Using VASP, I obtained the formation energy and net spin moment per atom of 12 crystals of three elements at the PBE+U level. These calculated values are listed in the table.

| crystal | formation energy (eV/atom) | net moment per atom (μB) |
|---|---|---|
| Eu4Au9Hg13 (P-6m2) | -0.30 | 1.09 |
| GdIn4Pt (Pmma) | -0.39 | 1.22 |
| EuIr4P4 (P4_2/nmc) | -0.48 | 0.79 |
| Gd2MgPt9 (R3m) | -0.78 | 1.18 |
| CoNi2O4 (spinel) | -1.21 | 0.14 |
| MnSbO3 (C2/m) | -1.76 | 0.80 |
| Mn2SO4 (Pnma) | -1.85 | 0.00 |
| Ba2Co3O5 (Immm) | -1.91 | 0.00 |
| LiMn3F7 (C2/c) | -2.88 | 0.00 |
| BaMnF6 (Cmme) | -2.96 | 0.38 |
| ZrMnO3 (R3c) | -3.12 | 0.00 |
| BaGd2O4 (Pnma) | -3.61 | 0.00 |

The calculated formation energy is lowest for BaGd2O4, with -3.61 eV/atom, and highest for Eu4Au9Hg13, with -0.30 eV/atom. As a rule, though not without exception, a crystal with a larger net spin moment per atom also has a higher formation energy here.

I find a departure from this tendency in BaMnF6 and Mn2SO4. The net spin moment per atom is 0.38 μB for BaMnF6 and 0.00 μB for Mn2SO4, so it is larger for BaMnF6, yet the formation energy of BaMnF6, -2.96 eV/atom, is lower than the -1.85 eV/atom of Mn2SO4. Splitting the table, the 3 crystals that contain barium average -2.83 eV/atom in formation energy, while the others average -1.42 eV/atom.